## Net spin moments per atom across crystals of space group I4/mmm

For 10 crystals of space group I4/mmm, the table gives the net spin moments per atom as calculated with PBE in Quantum ESPRESSO 7.5. The calculations start from structures relaxed with PBEsol. Unlike the other columns, the mean atomic mass comes directly from the formula rather than from the calculations.

```
crystal      mean atomic mass (u)  net moment per atom (μB)
VBe12                          12                       0.0
CrBe12                         12                       0.1
CrN                            33                       0.0
Sr4MgTi3O10                    38                       0.0
Y2NiO4                         43                       0.1
Sr3Ru2O7                       48                       0.3
Fe3Co2                         57                       2.3
Fe2CoNi                        57                       1.8
FeNi3                          58                       1.1
CoNiPt2                       127                       0.8
```

In most cases, the crystal with the higher mean atomic mass also has the larger net spin moment per atom. The tendency does not hold for Sr4MgTi3O10 and CrBe12. With a mean atomic mass of 38 u, Sr4MgTi3O10 exceeds CrBe12 (12 u) in this respect, but its net spin moment per atom of 0.0 μB is smaller than that of CrBe12, which is 0.1 μB. Although the mean atomic mass of Fe3Co2 (57 u) is close to that of FeNi3 (58 u), the two differ clearly in net spin moment per atom, with 2.3 μB and 1.1 μB.